**Computed mean nearest-neighbour distance, minimum direct gap and electron affinity, films with (100) faces**

This table holds mean nearest-neighbour distance, minimum direct gap and electron affinity of 7 films with (100) faces, each computed with PBEsol using GPAW.

\begin{tabular}{lrrrrr}
\hline
crystal & crystal structure & film & mean nearest-neighbour distance (Å) & minimum direct gap (eV) & electron affinity (eV) \\
\hline
YAgTe2(100) & P-42\_1m & 10.4 Å & 2.7924 & 0.54 & 4.66 \\
In3AsP2(100) & I-4m2 & 4.2 Å & 2.5021 & 1.61 & 3.59 \\
Al4GaAs5(100) & Imm2 & 8.0 Å & 2.4410 & 1.08 & 4.24 \\
Sr2Zn2AsPF2(100) & – & 8 Å, P at the surface & 2.3909 & 1.16 & 2.49 \\
ZrO2(100) & P4\_2/nmc & 3.6 Å & 1.9740 & 3.65 & 2.61 \\
TaAlO4(100) & C2/m & 11.6 Å & 1.8689 & 3.99 & 3.80 \\
GeO2(100) & rutile & 6.6 Å & 1.8566 & 2.40 & 6.10 \\
\hline
\end{tabular}

- Crystals with a larger mean nearest-neighbour distance mostly have a smaller minimum direct gap.
- In3AsP2(100) and Al4GaAs5(100) run against this: In3AsP2(100) has the larger mean nearest-neighbour distance (2.5021 Å against 2.4410 Å), yet its minimum direct gap is larger, 1.61 eV against 1.08 eV.
- The mean nearest-neighbour distance ranges from 1.8566 Å for GeO2(100) to 2.7924 Å for YAgTe2(100).
- With almost equal mean nearest-neighbour distance, 1.8689 Å for TaAlO4(100) and 1.8566 Å for GeO2(100), the two still differ clearly in minimum direct gap, at 3.99 eV and 2.40 eV.